## Calculated density, volume per atom and minimum direct gap of crystals of three elements

For 6 crystals of three elements, the density, volume per atom and minimum direct gap given below were obtained from PBE+D3(BJ) calculations carried out in GPAW. The mean atomic mass listed in the table is obtained from the formula and does not depend on the calculations.

| crystal | structure | density (g/cm³) | volume per atom (Å³) | mean atomic mass (u) | minimum direct gap (eV) |
|---|---|---|---|---|---|
| ZrSeS | P2_1/m | 4.848 | 23.09 | 67 | 0.549 |
| Bi2Se2O | P4/nmm | 8.270 | 23.77 | 118 | 0.751 |
| Na2Cd3Se4 | P-43m | 4.664 | 27.66 | 78 | 1.022 |
| WTeSe | C2/m | 9.770 | 22.12 | 130 | 1.034 |
| W3MoSe8 | Pmm2 | 8.952 | 19.77 | 107 | 1.048 |
| Ca2SeS | P-6m2 | 2.705 | 29.34 | 48 | 2.883 |

A comparison of the mean atomic mass and minimum direct gap columns reveals no consistent trend. The largest minimum direct gap in the table belongs to Ca2SeS (2.883 eV), the smallest minimum direct gap to ZrSeS (0.549 eV).